Results for point defects in crystals that contain palladium: density of states near the Fermi level and distance to the site's neighbours

This table holds the density of states near the Fermi level and distance to the site's neighbours of 13 point defects in crystals that contain palladium. All values were computed in VASP 6.6.1 at the r2SCAN level.

```
crystal      crystal structure                      defect  DOS within 0.4 eV of the Fermi level (states/eV per atom)  mean distance to neighbours (Å)
TiPd2                   I4/mmm  Ni-doped, cell of 27 atoms                                                       0.61                            2.865
Ti5NiPd2Si8                 Pm                      20% Ta                                                       0.45                            2.624
PdIrSi2                   Pmm2                    16.7% Ga                                                       0.29                            2.740
Pd2Si                    P-62m                    16.7% Ga                                                       0.28                            2.542
PdBi                 NiAs type                    12.5% Sb                                                       0.46                            2.740
PdPtSi2                 P2_1/m                    12.5% Ge                                                       0.24                            2.657
LiPd2Sn                Heusler  Co-doped, cell of 32 atoms                                                       0.36                            2.680
Ti2Pd                   I4/mmm  Hf-doped, cell of 27 atoms                                                       0.69                            2.974
BaPd2As2                P4/mmm                     16.7% K                                                       0.54                            3.550
NiPdSi                   P-62m                    16.7% Ge                                                       0.26                            2.531
Pd2Pt2Si3Ge                 Pm                    16.7% Ga                                                       0.23                            2.667
PdTe2                CdI2 type                     16.7% I                                                       0.52                            2.840
Pd                         fcc                     3.7% Re                                                       1.48                            2.715
```

- Sorting by density of states near the Fermi level roughly sorts by distance to the site's neighbours as well, in the same direction.
- This does not hold for Pd2Si with 16.7% Ga against Pd2Pt2Si3Ge with 16.7% Ga. With 0.28 states/eV per atom its density of states near the Fermi level is higher than the 0.23 states/eV per atom of Pd2Pt2Si3Ge with 16.7% Ga, but its distance to the site's neighbours is smaller: 2.542 Å compared with 2.667 Å.
- Taking only the 6 crystals that contain silicon, the mean density of states near the Fermi level comes to 0.29 states/eV per atom, against 0.67 states/eV per atom for the remaining ones.
- The density of states near the Fermi level is highest for Pd with 3.7% Re (1.48 states/eV per atom) and lowest for Pd2Pt2Si3Ge with 16.7% Ga (0.23 states/eV per atom).